This entry records the mean nearest-neighbour distance and ionisation energy of 16 single layers. The values came from PW91 calculations run in GPAW 26.7.0.

| crystal | mean nearest-neighbour distance (Å) | ionisation energy (eV) |
|---|---|---|
| AlN | 1.81 | 5.4 |
| AlCl3 | 2.34 | 8.0 |
| GaS | 2.37 | 6.3 |
| BN | 1.45 | 5.9 |
| Mg2GeBr6 | 2.71 | 6.6 |
| InTe | 2.84 | 5.5 |
| GaN | 1.89 | 5.4 |
| MgBr2 | 2.70 | 7.5 |
| SnBr2 | 3.02 | 6.6 |
| ZnCdCl4 | 2.52 | 7.9 |
| WMoSe4 | 2.55 | 5.1 |
| GaSe | 2.48 | 5.9 |
| Mg3Br5Cl | 2.63 | 7.5 |
| WMoTe4 | 2.73 | 4.9 |
| Mg3BrCl5 | 2.54 | 8.0 |
| CaCdCl4 | 2.69 | 8.1 |

Comparing the mean nearest-neighbour distance with the ionisation energy gave no clear pattern for this set. Of the crystals in the table, SnBr2 had the largest mean nearest-neighbour distance (3.02 Å) and BN the smallest mean nearest-neighbour distance (1.45 Å). ZnCdCl4 and GaSe had nearly the same mean nearest-neighbour distance (2.52 Å and 2.48 Å) but clearly different values of ionisation energy (7.9 eV and 5.9 eV).